The following table contains calculated band gap and lattice parameter c for 7 crystals of space group Pmmn that contain bromine. The calculations used LDA as implemented in CP2K 2026.2. The mean atomic mass is not a result of the calculations. It follows from the chemical formula. LDA generally underestimates band gaps relative to experiment.

\begin{tabular}{lrrr}
\hline
crystal & band gap (eV) & mean atomic mass (u) & c (Å) \\
\hline
GaSBr & 1.3 & 61 & 7.52 \\
ZrBrN & 1.7 & 62 & 8.49 \\
NiSBr & 0.0 & 57 & 7.49 \\
KAgBr2 & 1.8 & 77 & 8.42 \\
CoSBr & 0.0 & 57 & 7.70 \\
CrBrO & 0.2 & 49 & 8.07 \\
TiBrO & 0.0 & 48 & 7.75 \\
\hline
\end{tabular}

A higher mean atomic mass tends to accompany a larger band gap, though not in every case. Contrary to this tendency, the band gap of NiSBr (0.0 eV) is smaller than that of CrBrO (0.2 eV), even though the mean atomic mass of NiSBr (57 u) is higher than that of CrBrO (49 u).